The table below lists the density of states near the Fermi level, change in volume per atom and distance to the site's neighbours of 15 vanadium-doped crystals that contain carbon, all calculated with PBE in VASP 6.6.1.

```
crystal     crystal structure                     defect  DOS within 0.4 eV of the Fermi level (states/eV per atom)  change in volume (%)  mean distance to neighbours (Å)
MoSiC2                   P3m1  V-doped, cell of 32 atoms                                                       0.38                −0.742                            1.984
TaSiC2                 P6_3mc  V-doped, cell of 32 atoms                                                       0.36                −1.406                            1.993
WSiC2                     R3m  V-doped, cell of 28 atoms                                                       0.40                −0.724                            2.005
TiCrAlC                P6_3mc  V-doped, cell of 32 atoms                                                       0.59                −0.840                            2.026
TiNb3Mo2C3               P3m1  V-doped, cell of 36 atoms                                                       0.52                −0.540                            2.059
Ta2NbC2                  R-3m  V-doped, cell of 35 atoms                                                       0.36                −0.811                            2.073
Nb2C                CdI2 type  V-doped, cell of 27 atoms                                                       0.52                −1.119                            2.098
Ti2CN                    R-3m  V-doped, cell of 28 atoms                                                       0.35                −0.730                            2.125
Ti5C2N3                  C2/m  V-doped, cell of 30 atoms                                                       0.35                −0.755                            2.129
HfTi2CN2               I4/mmm  V-doped, cell of 30 atoms                                                       0.37                −0.298                            2.193
Ta3CN2                  P-6m2  V-doped, cell of 24 atoms                                                       0.41                −1.456                            2.198
TaC                 rock salt  V-doped, cell of 32 atoms                                                       0.34                −0.974                            2.204
HfTiCN                 P4/mmm  V-doped, cell of 32 atoms                                                       0.32                −0.525                            2.221
HfC                 rock salt  V-doped, cell of 32 atoms                                                       0.19                −1.659                            2.247
Zr2HfCN2                 P3m1  V-doped, cell of 24 atoms                                                       0.34                −1.694                            2.266
```

Most of the time, the crystals whose distance to the site's neighbours is larger are the ones whose density of states near the Fermi level is lower. This does not hold for V-doped Nb2C and V-doped TaSiC2, though: the distance to the site's neighbours of V-doped Nb2C is larger (2.098 Å compared with 1.993 Å), yet its density of states near the Fermi level is higher than that of V-doped TaSiC2 (0.52 states/eV per atom compared with 0.36 states/eV per atom).